This memo covers 10 films that contain chlorine. For each one the table gives ionisation energy, electron affinity and band gap, as calculated with LAK in VASP 6.6.1. The geometries were taken as relaxed with PBE, a different method from the one used for these results.

| crystal | crystal structure | film | ionisation energy (eV) | electron affinity (eV) | band gap (eV) |
|---|---|---|---|---|---|
| KNaCl2(110) | – | 8 Å, K at the surface | 5.988 | 0.856 | 5.132 |
| CsRbICl(11-20) | R3m | 10.2 Å | 5.426 | 1.481 | 3.946 |
| NaCl(110) | – | 8 Å, Na at the surface | 6.778 | 1.718 | 5.060 |
| KClO4(001) | – | 7 Å, O at the surface | 7.926 | 1.746 | 6.179 |
| NaLiCl2(110) | – | 8 Å, Li at the surface | 7.319 | 2.062 | 5.258 |
| Na3BrCl2(11-20) | P-6m2 | 8.0 Å | 6.995 | 2.108 | 4.887 |
| TlCl(001) | rock salt | 16.3 Å | 5.834 | 2.774 | 3.060 |
| Li4AgCl5(100) | I4/mmm | 7.5 Å | 6.628 | 2.910 | 3.718 |
| NaAgCl2(110) | – | 8 Å, Ag at the surface | 6.926 | 4.159 | 2.767 |
| KSeClO3(001) | – | 7 Å, Se at the surface | 6.033 | 4.430 | 1.603 |

Sorting by band gap mostly sorts by electron affinity in reverse: crystals with a larger band gap generally show a smaller electron affinity. The trend breaks for NaLiCl2(110) and CsRbICl(11-20). With 5.258 eV against 3.946 eV, the band gap of NaLiCl2(110) is larger, while its electron affinity of 2.062 eV is larger than the 1.481 eV of CsRbICl(11-20).